Calculated mean nearest-neighbour distance and density for crystals of two elements

Table of mean nearest-neighbour distance and density for 12 crystals of two elements. The calculations were done in VASP with PBE. Mean atomic mass comes straight from the formula, not from the calculations.

```
crystal  structure  mean nearest-neighbour distance (Å)  density (g/cm³)  mean atomic mass (u)
Ru4N         Pm-3m                                 2.16           10.962                 83.66
OsS2          Pa-3                                 2.30            9.291                 84.78
TiMo2         Fmmm                                 2.70            8.337                 79.92
Nb2N         P-31m                                 2.16            8.171                 66.61
In3Cu       P4/mmm                                 2.96            7.525                102.00
In2Cu         C2/m                                 2.72            7.508                 97.73
CdS            R3m                                 2.57            4.595                 72.23
Al7Co         Cmmm                                 2.60            3.393                 30.98
SiC          P-3m1                                 1.77            3.047                 20.05
AlP        WC type                                 2.56            2.855                 28.98
CrS2         I-42d                                 2.18            2.609                 38.71
SiO2      P4_32_12                                 1.62            2.165                 20.03
```

The density of Ru4N is highest in the table at 10.962 g/cm³, while that of SiO2 is lowest at 2.165 g/cm³. There is a general tendency for a higher density to come with a higher mean atomic mass. Compare Ru4N with In3Cu: density is 10.962 g/cm³ and 7.525 g/cm³, mean atomic mass is 83.66 u and 102.00 u. So Ru4N has the higher density but the lower mean atomic mass. Why is In3Cu less dense than Ru4N when its atoms are heavier? They take up more space, 22.51 Å³ per atom against 12.67 Å³, and density is simply mean atomic mass divided by volume per atom. TiMo2 also goes against the trend when compared with In2Cu. It has the higher density, 8.337 g/cm³ to 7.508 g/cm³, and still its mean atomic mass of 79.92 u is lower than the 97.73 u found for In2Cu. For In2Cu, the heavier atoms are outweighed by a larger volume per atom: 21.61 Å³, compared with 15.92 Å³ for TiMo2. That is why In2Cu is the less dense of the two.